### Notes on density, formation energy and elastic constant C11 of crystals that contain mercury

Below are the density, formation energy and elastic constant C11 for 11 crystals that contain mercury. All values are my own calculations, done with PET-OMAD-S in UPET.

| crystal | density (g/cm³) | formation energy (eV/atom) | C11 (GPa) |
|---|---|---|---|
| HgSnTeS (R3m) | 6.0 | -0.0973 | 52.72 |
| Hg4Te2SeS (R3m) | 7.9 | -0.1368 | 64.95 |
| Hg4Te2SeS (P3m1) | 7.9 | -0.1371 | 60.60 |
| ZnHg7Te5Se3 (R3m) | 7.7 | -0.1776 | 65.95 |
| ZnBeHgTe3 (P3m1) | 6.5 | -0.2385 | 71.04 |
| HgPbSeS (P3m1) | 6.8 | -0.2490 | 48.08 |
| Li2Ga2HgAs (P3m1) | 6.3 | -0.2893 | 55.97 |
| Cd4Hg4Te3Se4S (R3m) | 6.8 | -0.3098 | 67.72 |
| HgCdSe2 (P-4m2) | 6.9 | -0.3789 | 75.65 |
| TiHgPd2 (Heusler) | 12.0 | -0.4369 | 144.69 |
| Mg2HgS3 (P3m1) | 4.1 | -1.0042 | 83.65 |

The elastic constant C11 ranges from 48.08 GPa for HgPbSeS to 144.69 GPa for TiHgPd2. Sorting by formation energy roughly reverses the order by elastic constant C11, since higher formation energies tend to come with lower elastic constants C11. I note Hg4Te2SeS (R3m) against HgPbSeS as an exception: the formation energy is -0.1368 eV/atom vs. -0.2490 eV/atom, so the formation energy of Hg4Te2SeS (R3m) is higher, while its elastic constant C11, 64.95 GPa, is higher than the 48.08 GPa I get for HgPbSeS. I see the same break in the pattern for ZnHg7Te5Se3 compared with Li2Ga2HgAs. ZnHg7Te5Se3 has a higher formation energy, -0.1776 eV/atom to -0.2893 eV/atom, while its elastic constant C11 (65.95 GPa) is higher than that of Li2Ga2HgAs (55.97 GPa). I keep in mind that calculations like these say nothing about whether each crystal can be made, and some exist only on paper.